**Computed lattice parameter b and density for crystals of space group Pm that contain silicon**

The table below lists the lattice parameter b and density of 10 crystals of space group Pm that contain silicon, calculated with PET-OMat-S in UPET. As a quantity determined by the formula, the mean atomic mass is not among the calculated results.

| crystal | b (Å) | mean atomic mass (u) | density (g/cm³) |
|---|---|---|---|
| HfTaW2Si4 | 4.0236 | 105 | 11.4 |
| Ni3PdPt2SiGe2 | 3.5583 | 94 | 11.4 |
| TiNi6Ir2Si3 | 3.7983 | 72 | 9.9 |
| Hf3VAlSi3 | 3.7398 | 87 | 8.7 |
| Ni3PtSi2Ge2 | 3.4675 | 72 | 8.6 |
| CoNi7Si3Ge | 3.7239 | 52 | 7.8 |
| Hf3Ti4TaSi8 | 3.7059 | 71 | 7.4 |
| CoNi3Si2Ge2 | 3.3143 | 55 | 7.1 |
| NbV3Si3Ge | 3.1556 | 50 | 5.8 |
| Si3Ge2SnN8 | 3.0668 | 33 | 4.5 |

In most cases, a crystal with a higher density than another also has the larger lattice parameter b of the two. The tendency does not hold for Ni3PdPt2SiGe2 and Hf3VAlSi3: Ni3PdPt2SiGe2 has the higher density of the two, 11.4 g/cm³ against 8.7 g/cm³, but its lattice parameter b, 3.5583 Å, is smaller than that of Hf3VAlSi3, 3.7398 Å. Among these crystals, HfTaW2Si4 shows the largest lattice parameter b (4.0236 Å), while Si3Ge2SnN8 shows the smallest (3.0668 Å).

Calculations of this kind do not show whether all of these crystals can be made, and some of them exist only on paper.